**Results for crystals that contain phosphorus: formation energy and density of states near the Fermi level**

This page gives calculated formation energy and density of states near the Fermi level for 11 crystals that contain phosphorus. The calculations were done in GPAW 26.7.0 at the r2SCAN level. The mean atomic mass column is taken from the formula rather than from the calculations.

| crystal | mean atomic mass (u) | formation energy (eV/atom) | DOS within 0.2 eV of the Fermi level (states/eV per atom) |
|---|---|---|---|
| K2AuPCl6 (Fm-3m) | 51.88 | -1.14 | 0.1 |
| CuSnPF (P4/mmm) | 58.06 | -0.72 | 0.1 |
| SnP3 (R-3m) | 52.91 | -0.03 | 0.2 |
| BaCaPd4P4 (I4/mmm) | 72.70 | -0.81 | 0.3 |
| MgCuPI (Pmm2) | 61.43 | -0.38 | 0.5 |
| In3AsP2 (I4/mmm) | 80.22 | -0.12 | 0.5 |
| In2SbP (P4/mmm) | 95.59 | 0.02 | 0.6 |
| Mg4PbSb2P2 (P4/mmm) | 67.77 | -0.32 | 0.6 |
| Ru4BiP (P4mm) | 107.37 | 0.19 | 0.8 |
| Ru4AsP (P4mm) | 85.03 | -0.13 | 1.0 |
| Ru2P (antifluorite) | 77.70 | -0.36 | 1.2 |

Ru4BiP comes out with the highest formation energy, at 0.19 eV/atom, while K2AuPCl6 has the lowest formation energy, at -1.14 eV/atom. On the whole, the mean atomic mass and the formation energy go up together: a higher mean atomic mass tends to come with a higher formation energy.

BaCaPd4P4 and SnP3 go the other way. Although the mean atomic mass of BaCaPd4P4 (72.70 u) is higher than that of SnP3 (52.91 u), the formation energy of BaCaPd4P4 (-0.81 eV/atom) is lower than that of SnP3 (-0.03 eV/atom). With a mean atomic mass of 51.88 u for K2AuPCl6 and 52.91 u for SnP3, the two are almost equal there, yet the formation energy is -1.14 eV/atom against -0.03 eV/atom.